## Table of densities for crystals that contain sulfur

For this part of the report, 9 crystals that contain sulfur were calculated with PBE in the unnamed plane-wave code, and their densities are given in the table. The mean atomic mass was not calculated in the runs. It was worked out from the chemical formula.

```
crystal,density (g/cm³),mean atomic mass (u)
Hg4S3O (P-43m),7.73,114
Zr3S2 (P4/mbm),6.31,68
ZrHfS3 (P4mm),5.89,73
MgTl2S2 (P-3m1),5.78,99
MgCd3S4 (I4/mmm),5.05,61
Cd4SeS3 (I-42m),4.82,78
CdTeS4 (I4/mmm),4.53,61
Ge4S (P-6m2),4.21,65
Mg4S (P-3m1),1.57,26
```

The highest density in the table was found for Hg4S3O, at 7.73 g/cm³, while the lowest density was that of Mg4S, at 1.57 g/cm³. I found that a higher density usually went together with a higher mean atomic mass. An exception to this was Zr3S2: its density (6.31 g/cm³) was higher than that of MgTl2S2 (5.78 g/cm³), but its mean atomic mass (68 u) was lower than that of MgTl2S2 (99 u). The atoms of MgTl2S2 took up more room than those of Zr3S2 (28.6 Å³ against 17.8 Å³ per atom), which made MgTl2S2 less dense even though its atoms were heavier. For the 3 crystals that contain magnesium, the mean density came to 4.13 g/cm³, compared with 5.58 g/cm³ for all the others.